Tin-doped crystals: change in volume per atom, density of states near the Fermi level and distance to the site's neighbours

Take 16 tin-doped crystals. Their change in volume per atom, density of states near the Fermi level and distance to the site's neighbours, as listed below, were obtained from r2SCAN calculations in the unnamed code.

| crystal | crystal structure | defect | change in volume (%) | DOS within 0.4 eV of the Fermi level (states/eV per atom) | mean distance to neighbours (Å) |
|---|---|---|---|---|---|
| In | hcp | Sn-doped, cell of 36 atoms | 0.0 | 0.44 | 3.3387 |
| AgPt3 | Cu3Au type | Sn-doped, cell of 32 atoms | 0.5 | 0.80 | 2.8107 |
| Hf4CN2 | I-4m2 | Sn-doped, cell of 35 atoms | 1.0 | 0.40 | 2.4610 |
| NbAlRu2 | Heusler | Sn-doped, cell of 32 atoms | 1.1 | 0.33 | 2.7179 |
| In3Sb2P | P3m1 | Sn-doped, cell of 24 atoms | 1.1 | 0.12 | 2.8426 |
| Ti2GaC | P6_3/mmc | Sn-doped, cell of 32 atoms | 1.1 | 0.34 | 2.9780 |
| Ca3Ga8 | Immm | Sn-doped, cell of 33 atoms | 1.4 | 0.28 | 2.5953 |
| GaMo2C | P6_3/mmc | Sn-doped, cell of 32 atoms | 1.5 | 0.57 | 2.9539 |
| Al3Ni2 | P-3m1 | Sn-doped, cell of 30 atoms | 1.6 | 0.25 | 2.7415 |
| HfTiN2 | P-6m2 | Sn-doped, cell of 36 atoms | 1.7 | 0.32 | 2.2146 |
| WSiGe | I4mm | Sn-doped, cell of 27 atoms | 1.8 | 0.16 | 2.7370 |
| MnGaCo2 | Heusler | Sn-doped, cell of 32 atoms | 1.9 | 0.76 | 2.5341 |
| Fe3Ge | Fm-3m | Sn-doped, cell of 32 atoms | 2.1 | 0.79 | 2.5896 |
| Al2Ga4PN5 | P3m1 | Sn-doped, cell of 48 atoms | 2.3 | 0.06 | 2.1066 |
| MoP | WC type | Sn-doped, cell of 36 atoms | 2.3 | 0.42 | 2.6056 |
| CoNi3MoSi7 | R3m | Sn-doped, cell of 36 atoms | 2.4 | 0.41 | 2.4726 |

Now compare the density of states near the Fermi level with the distance to the site's neighbours. In this table there is no clear relation between them. In the table, Sn-doped AgPt3 has the highest density of states near the Fermi level. That value is 0.80 states/eV per atom. At the other end sits Sn-doped Al2Ga4PN5, with 0.06 states/eV per atom.